Data for crystals of space group P-1: formation energy and volume per atom

In the table below, 19 crystals of space group P-1 are listed together with their formation energy and volume per atom, which were calculated with PBEsol using GPAW 26.7.0.

| crystal | formation energy (eV/atom) | volume per atom (Å³) |
|---|---|---|
| HfTiGe2O8 | −2.47 | 10.451 |
| AgSnF6 | −1.92 | 15.041 |
| FeCuPt2F12 | −1.52 | 12.771 |
| La3CI5 | −1.51 | 36.778 |
| TiSnSe4O12 | −1.33 | 14.436 |
| RbAuIBr2 | −0.94 | 34.821 |
| K2SnSe3 | −0.86 | 32.628 |
| Na2SnSe3 | −0.74 | 26.358 |
| MnP4 | −0.47 | 14.248 |
| Ag4TeO5 | −0.45 | 13.832 |
| Hf4ZnAl2Ga4Ag | −0.41 | 16.699 |
| Hf4ZnAlGa5Ag | −0.40 | 16.674 |
| Tl2SnSe3 | −0.33 | 29.097 |
| PdPtAs4 | −0.30 | 19.459 |
| PdPtSe2S2 | −0.29 | 20.669 |
| Pd3PtSe4S4 | −0.29 | 20.196 |
| AlCu | −0.23 | 13.717 |
| Ge2Sb2Te5 | −0.06 | 29.603 |
| ZrHfPb4 | −0.06 | 24.387 |

FeCuPt2F12 (formation energy −1.52 eV/atom, volume per atom 12.771 Å³) and La3CI5 (formation energy −1.51 eV/atom, volume per atom 36.778 Å³) agree closely in the first property but not in the second. No clear relation between the formation energy and the volume per atom is seen in this table. Averaged over the 3 crystals that contain oxygen, the formation energy is −1.42 eV/atom, and averaged over the others, −0.65 eV/atom.